For 16 germanium vacancies, the maximum atomic spin moment and maximum shift of a host atom were calculated with PBE in VASP 6.6.1, and the results are collected in the following table.

| crystal | crystal structure | defect | max. spin moment of an atom (μB) | max. shift of a host atom (Å) |
|---|---|---|---|---|
| Ni6SiGe | P4/mmm | Ge vacancy, cell of 31 atoms | 0.179 | 0.06 |
| GeFe2O4 | spinel | Ge vacancy, cell of 27 atoms | 3.837 | 0.26 |
| ZrHfGe2O8 | I-4 | Ge vacancy (site 1 of 2), cell of 23 atoms | 0.596 | 0.19 |
| Ge3N4 | P6_3/m | Ge vacancy, cell of 27 atoms | 0.645 | 0.35 |
| ZnCdGe2O6 | R3 | Ge vacancy (site 1 of 2), cell of 39 atoms | 0.445 | 0.56 |
| Si3Ge2SnN8 | C2 | Ge vacancy, cell of 27 atoms | 0.506 | 0.37 |
| MgZnGeO4 | I2_12_12_1 | Ge vacancy, cell of 27 atoms | 0.668 | 0.41 |
| SiGe5N8 | Pm | Ge vacancy (site 3 of 5), cell of 27 atoms | 0.604 | 0.24 |
| MgGeO3 | R32 | Ge vacancy, cell of 39 atoms | 0.466 | 0.24 |
| Si3Ge3N8 | Imm2 | Ge vacancy (4-fold site), cell of 27 atoms | 0.011 | 0.39 |
| Si2GeN4 | P2_1/m | Ge vacancy, cell of 27 atoms | 0.643 | 0.15 |
| HfGeO4 | Cmmm | Ge vacancy, cell of 23 atoms | 0.824 | 0.63 |
| Si2GeO6 | C2 | Ge vacancy, cell of 35 atoms | 0.721 | 0.29 |
| SiGeO4 | P2/c | Ge vacancy, cell of 23 atoms | 0.487 | 0.17 |
| Mg2SiGeO6 | R3 | Ge vacancy, cell of 39 atoms | 0.471 | 0.35 |
| Si4Ge3Sn | Pm | Ge vacancy (site 1 of 3), +0.75% biaxial strain in the (100) plane, cell of 31 atoms | 0.001 | 2.03 |

The values of the maximum shift of a host atom extend from 0.06 Å, obtained for the Ge vacancy in Ni6SiGe, up to 2.03 Å, obtained for the Ge vacancy in Si4Ge3Sn. The values of the maximum shift of a host atom are scattered without apparent order when they are set against the maximum atomic spin moment.